### Calculated ionisation energy, electron affinity and minimum direct gap for films that contain fluorine

Calculations with HSE06@PBE in GPAW 26.7.0 gave the ionisation energy, electron affinity and minimum direct gap of the 9 films that contain fluorine listed here. These calculations started from structures that had already been relaxed with PBEsol.

| crystal | crystal structure | film | ionisation energy (eV) | electron affinity (eV) | minimum direct gap (eV) |
|---|---|---|---|---|---|
| ZrNF(001) | P2_1/c | 10.6 Å | 3.676 | 1.2 | 2.5 |
| K2MgH2F2(001) | I4/mmm | 13.3 Å | 5.144 | 0.7 | 4.7 |
| BaIF(100) | P4/nmm | 6.9 Å | 5.444 | 1.4 | 4.1 |
| BaSrI2F2(010) | P2_1/m | 9.1 Å | 6.639 | 1.5 | 5.2 |
| PbClF(100) | P4/nmm | 6.1 Å | 6.970 | 2.6 | 4.5 |
| KNaF2(11-20) | R-3m | 8.7 Å | 7.631 | 0.9 | 6.8 |
| SrCaF4(11-20) | R-3m | 4.0 Å | 8.934 | 1.0 | 7.9 |
| KLuF4(11-20) | R-3m | 7.7 Å | 9.888 | 1.0 | 8.8 |
| KSbF6(001) | Fm-3m | 4.5 Å | 11.268 | 3.3 | 8.0 |

A higher ionisation energy generally went together with a larger minimum direct gap. One exception was BaIF(100): its ionisation energy was higher than that of K2MgH2F2(001) (5.444 eV against 5.144 eV), yet its minimum direct gap was smaller (4.1 eV against 4.7 eV). Of all entries, the minimum direct gap of KLuF4(11-20) was largest (8.8 eV), and that of ZrNF(001) was smallest (2.5 eV).